## Volume per atom, density and lattice parameter c across crystals of the WC type

The table lists volume per atom, density and lattice parameter c for 11 crystals of the WC type, calculated at the MACE-MPA-0 level with MACE.

```
crystal  volume per atom (Å³)  density (g/cm³)  c (Å)
BeAl                   12.326              2.4  3.886
TiV                    15.511              5.3  4.533
VS                     12.987              5.3  3.050
CrC                     8.176              6.5  2.614
CrN                     7.989              6.9  2.581
SnSb                   27.390              7.3  5.577
MoP                    14.191              7.4  3.142
MnCo                   10.481              9.0  3.987
HfS                    17.160             10.2  3.438
LiPt                   14.355             11.7  4.358
TaC                    11.602             13.8  2.887
```

The volume per atom is largest for SnSb, at 27.390 Å³, and smallest for CrN, at 7.989 Å³. Crystals with a larger volume per atom mostly have a larger lattice parameter c as well. Compared with MnCo, VS has a larger volume per atom, 12.987 Å³ against 10.481 Å³, but a smaller lattice parameter c, 3.050 Å against 3.987 Å. Despite similar volumes per atom, 14.191 Å³ and 14.355 Å³, the lattice parameter c of MoP (3.142 Å) differs clearly from that of LiPt (4.358 Å).